Maximum atomic spin moments of crystals that contain cadmium

For 12 crystals that contain cadmium, the maximum atomic spin moments given below were calculated with r2SCAN using VASP 6.6.1. Before these calculations, the structures were relaxed with PBE+U. Unlike the other quantities, the mean atomic mass is taken from the formula rather than calculated.

```
crystal,structure,mean atomic mass (u),max. spin moment of an atom (μB)
Cd7NiO8,Cm,60.8,1.69
Cd4Ni2O7,Cmce,52.2,0.95
ScV3CdO8,Cmc2_1,33.7,1.74
VCd2AsO6,Cmc2_1,44.7,1.79
Mn2CdO5,Cmcm,37.8,3.04
K4CdFe3F12,R-3m,33.2,3.68
NaCrCdF6,P-31c,33.5,2.87
LiCdFeF6,P-31c,32.1,4.29
NaCdNiF6,P-31c,34.2,2.21
BaCr6Cd2O12,P-6,41.2,2.93
Al2CdFe2O7,C2/c,32.5,3.96
LiCdCoF6,C2/c,32.5,3.24
```

A higher mean atomic mass tends to go with a smaller maximum atomic spin moment. Although the mean atomic mass of BaCr6Cd2O12 is higher than that of ScV3CdO8 (41.2 u against 33.7 u), its maximum atomic spin moment is larger (2.93 μB against 1.74 μB). The tendency likewise fails for Mn2CdO5 and NaCrCdF6, since Mn2CdO5 combines the higher mean atomic mass, 37.8 u against 33.5 u, with a larger maximum atomic spin moment, 3.04 μB against 2.87 μB. The mean atomic mass of ScV3CdO8 (33.7 u) is close to that of K4CdFe3F12 (33.2 u), while the maximum atomic spin moment is 1.74 μB and 3.68 μB respectively. The maximum atomic spin moment ranges from 0.95 μB for Cd4Ni2O7 to 4.29 μB for LiCdFeF6. The 3 crystals that contain iron have a mean maximum atomic spin moment of 3.98 μB, the others one of 2.27 μB.